The table lists the maximum gap near the Fermi level and distance to the site's neighbours of 6 point defects in crystals that contain selenium, calculated with r2SCAN+D3(BJ) in the unnamed code.

```
crystal     crystal structure                      defect  max. gap near the Fermi level (eV)  mean distance to neighbours (Å)
AlSe                   P6_3mc  Br-doped, cell of 48 atoms                                1.21                             2.65
Ga3InTeSe3               P3m1   I-doped, cell of 32 atoms                                0.83                             2.78
Ga8Se5S3                 P3m1  Ge-doped, cell of 48 atoms                                0.68                             2.47
Zr2Sn2SeS7               P3m1                    3.57% Br                                0.66                             2.80
WSe2                 P6_3/mmc  Sn-doped, cell of 24 atoms                                0.57                             2.92
SnSe2               CdI2 type  Ca-doped, cell of 27 atoms                                0.50                             2.86
```

Sn-doped WSe2 has the largest distance to the site's neighbours in the table, 2.92 Å. The smallest value, 2.47 Å, belongs to Ge-doped Ga8Se5S3. The distance to the site's neighbours tends to fall as the maximum gap near the Fermi level rises across the table. Br-doped AlSe departs from this tendency: its maximum gap near the Fermi level is larger than that of Ge-doped Ga8Se5S3 (1.21 eV against 0.68 eV), yet its distance to the site's neighbours is larger (2.65 Å against 2.47 Å).